The work function and mean nearest-neighbour distance of 8 films that contain titanium were determined by r2SCAN+D3(BJ) calculations in the unnamed code and are presented below.

| crystal | crystal structure | film | work function (eV) | mean nearest-neighbour distance (Å) |
|---|---|---|---|---|
| TiAlCu2(110) | Heusler | 4.2 Å | 4.4 | 2.5259 |
| Ti4Al5Ag(110) | P4/mmm | 4.0 Å | 4.0 | 2.6768 |
| TiSi2(001) | Fddd | 10.6 Å | 3.7 | 2.5105 |
| TiV2C2(11-20) | R-3m | 5.9 Å | 3.6 | 1.9521 |
| Ti6NO2(11-20) | P-31m | 7.7 Å | 3.5 | 2.0278 |
| TiMoN(110) | I4_1md | 7.4 Å | 3.4 | 1.9808 |
| Ti2AlO5(001) | Cmcm | 19.3 Å | 3.2 | 1.8602 |
| ZrTiSi2(010) | Pmn2_1 | 20.1 Å | 2.5 | 2.5074 |

A larger work function is, for the most part, accompanied by a larger mean nearest-neighbour distance. This tendency is not without exceptions. Although TiV2C2(11-20) has the larger work function (3.6 eV against 2.5 eV for ZrTiSi2(010)), its mean nearest-neighbour distance of 1.9521 Å is smaller than that of ZrTiSi2(010), 2.5074 Å. Of all entries, TiAlCu2(110) shows the largest work function, 4.4 eV, whereas the work function of ZrTiSi2(010), 2.5 eV, is the smallest.